Formation energy, maximum zone-centre phonon frequency without LO shift and mean nearest-neighbour distance for a set of crystals that contain gold

The table lists formation energy, maximum zone-centre phonon frequency without LO shift and mean nearest-neighbour distance for 15 crystals that contain gold. All values were calculated with MACE-MPA-0 in MACE 0.3.16.

| crystal | formation energy (eV/atom) | max. phonon at Γ, no LO shift (cm⁻¹) | mean nearest-neighbour distance (Å) |
|---|---|---|---|
| Zr2AuSbO6 (P4/mmm) | -2.082 | 702.6 | 2.229 |
| LiAu2N (P4/mmm) | 0.209 | 564.3 | 2.072 |
| HfAu2PbO4 (P-3m1) | -1.428 | 503.1 | 2.102 |
| KAuO2 (P-3m1) | -0.513 | 327.5 | 2.397 |
| Li4Au2SnPb (R3m) | -0.466 | 312.4 | 2.813 |
| Cu2Au4Pd3Sn3 (P3m1) | 0.020 | 277.0 | 2.619 |
| Ni3Au (Imm2) | 0.159 | 244.4 | 2.550 |
| Rb2MnAuCl6 (P-3m1) | -1.313 | 233.2 | 2.755 |
| ScMnAu4 (C2/m) | -0.452 | 218.9 | 2.837 |
| ScAuSn (P6_3/mmc) | -0.611 | 197.4 | 2.867 |
| Au3Pd5Sn8 (Pm) | -0.389 | 193.4 | 2.772 |
| Na2Au (I4/mcm) | -0.286 | 152.5 | 3.007 |
| NaAu4Bi2 (R-3m) | -0.072 | 152.2 | 2.954 |
| Au3Pd3Sn2 (P-6m2) | -0.266 | 143.5 | 2.903 |
| YCdAu2 (Heusler) | -0.677 | 124.4 | 3.035 |

On the whole, the mean nearest-neighbour distance drops as the maximum zone-centre phonon frequency without LO shift rises. Li4Au2SnPb and Ni3Au go against the tendency. The maximum zone-centre phonon frequency without LO shift is higher for Li4Au2SnPb, at 312.4 cm⁻¹ against 244.4 cm⁻¹. Its mean nearest-neighbour distance is still larger, at 2.813 Å against 2.550 Å.

The maximum zone-centre phonon frequency without LO shift ranges from 124.4 cm⁻¹ for YCdAu2 to 702.6 cm⁻¹ for Zr2AuSbO6. The mean maximum zone-centre phonon frequency without LO shift is 511.1 cm⁻¹ among the 3 crystals that contain oxygen. It is 234.5 cm⁻¹ among the others.